# The mean nearest-neighbour distance and bulk modulus of crystals that contain zinc

We consider here 12 crystals that contain zinc, whose mean nearest-neighbour distance and bulk modulus were computed with LDA in CP2K and are listed in the table that follows. The mean atomic mass depends only on the formula and is therefore not a calculated quantity.

| crystal | mean nearest-neighbour distance (Å) | mean atomic mass (u) | bulk modulus (GPa) |
|---|---|---|---|
| Zn3CdO4 (P-4m2) | 1.98 | 47 | 146 |
| ZnNiSn2 (P-3m1) | 2.52 | 90 | 96 |
| ZnS (wurtzite) | 2.30 | 49 | 87 |
| Zn2CdS3 (P3m1) | 2.33 | 57 | 77 |
| ZnSn3S4 (Pm-3m) | 2.77 | 69 | 69 |
| Zn2TeSe (I-42d) | 2.48 | 84 | 63 |
| Zn2TeSe (P-4m2) | 2.49 | 84 | 62 |
| ZnCd2HgSe4 (Cm) | 2.52 | 101 | 58 |
| Zn3HgTe3S (Pmm2) | 2.48 | 101 | 58 |
| MgZn2Cd3Te6 (P31m) | 2.69 | 105 | 46 |
| MgZnTe2 (R3m) | 2.65 | 86 | 45 |
| ZnPbTe2 (P6_3mc) | 2.71 | 132 | 27 |

A higher bulk modulus tends to go with a lower mean atomic mass in this table. The tendency does not hold for ZnNiSn2 and ZnSn3S4. Although the bulk modulus of ZnNiSn2 is higher (96 GPa as against 69 GPa), its mean atomic mass of 90 u is higher than the 69 u of ZnSn3S4. A similar departure is seen for ZnCd2HgSe4 relative to MgZnTe2: with a bulk modulus of 58 GPa against 45 GPa, ZnCd2HgSe4 has the higher value, and yet its mean atomic mass is higher, 101 u compared with 86 u for MgZnTe2.